**Calculated work function and density of states near the Fermi level of films with (100) faces**

Calculations with PBE, performed in CP2K, provide the work function and density of states near the Fermi level of the 18 films with (100) faces gathered in the following table. Before these calculations, the crystal structures had been relaxed with PBEsol.

```
crystal	crystal structure	film	work function (eV)	DOS within 0.2 eV of the Fermi level (states/eV per atom)
Pt2SiGe(100)	Pmma	7.3 Å	4.92	0.27
Ti2BC(100)	P2_1/m	8.7 Å	3.10	0.35
LaRhSi3(100)	I4mm	6.4 Å	3.98	0.40
CoPdSi2(100)	P2_1	9.2 Å	4.62	0.44
Al3CoNi2(100)	Cmmm	8.1 Å	4.95	0.44
IrWO4(100)	Cmmm	9.8 Å	5.36	0.58
Hf2GaSi(100)	Pmn2_1	7.4 Å	4.02	0.59
LaNi2As2(100)	P4/nmm	4.2 Å	3.81	0.59
PtGe(100)	Pnma	5.7 Å	4.93	0.60
NiRhAs(100)	P4/nmm	7.1 Å	4.80	0.61
Ta3Ga2(100)	P4/mbm	10.3 Å	4.45	0.66
Ti2GaSeS2(100)	C2	10.6 Å	3.86	0.71
TiTaSi2(100)	Immm	5.3 Å	4.26	0.79
TiVGe2(100)	Imm2	8.0 Å	3.92	0.81
NbCoNiSi2(100)	I-4m2	3.6 Å	4.54	1.14
TaWMo(100)	Fmm2	6.4 Å	3.98	1.32
Ti2N(100)	rutile	4.9 Å	3.09	1.46
VNi3(100)	I4/mmm	3.5 Å	4.69	1.53
```

In terms of work function, the table spans from Ti2N(100), at 3.09 eV, up to IrWO4(100), at 5.36 eV. Knowing the density of states near the Fermi level of a crystal in this set says little about its work function.

If we separate the 5 crystals that contain titanium from the rest, their mean work function is 3.65 eV, against 4.54 eV for the others. Although the density of states near the Fermi level of LaNi2As2(100) (0.59 states/eV per atom) is close to that of PtGe(100) (0.60 states/eV per atom), the work function is quite different: 3.81 eV for LaNi2As2(100) against 4.93 eV for PtGe(100).